## Band gap and electron affinity of films that contain gallium, calculated values

We report the band gap and electron affinity of 16 films that contain gallium. Each value was calculated with LDA, as implemented in VASP. The crystal structures had been relaxed with PBE before these calculations.

| crystal | crystal structure | film | band gap (eV) | electron affinity (eV) |
|---|---|---|---|---|
| GaP(110) | zinc blende | 5.8 Å | 0.4 | 5.196 |
| GaAlAs2(11-20) | R3m | 6.1 Å | 0.3 | 5.100 |
| Al3GaInAs5(11-20) | R3m | 6.2 Å | 0.4 | 5.068 |
| AlGaSbAs(11-20) | P3m1 | 6.3 Å | 0.5 | 4.764 |
| Ga2AsN(11-20) | R3m | 7.3 Å | 0.4 | 4.716 |
| GaIn2SbAs2(11-20) | P3m1 | 6.6 Å | 0.3 | 4.702 |
| GaN(110) | zinc blende | 8.0 Å | 1.3 | 4.699 |
| GaInN2(010) | Pmc2_1 | 5.9 Å | 0.8 | 4.669 |
| ScGaO3(001) | C2/m | 11.7 Å | 2.4 | 4.583 |
| GaAs(110) | zinc blende | 16.3 Å | 0.5 | 4.545 |
| AlGa2As3(100) | I-4m2 | 10.2 Å | 0.8 | 4.497 |
| AlGa4P5(100) | I-4m2 | 7.8 Å | 1.2 | 4.424 |
| GaSb(110) | zinc blende | 8.8 Å | 0.4 | 4.314 |
| AlGa2In2P5(11-20) | R3m | 8.0 Å | 1.3 | 4.290 |
| LiGaSe2(11-20) | R3m | 4.1 Å | 2.4 | 4.030 |
| AlGaO3(0001) | R-3 | 13.4 Å | 3.5 | 3.474 |

The electron affinity mostly decreases as the band gap increases. GaN(110) departs from this trend. Its band gap is larger than that of GaSb(110) (1.3 eV against 0.4 eV), yet its electron affinity is larger (4.699 eV against 4.314 eV).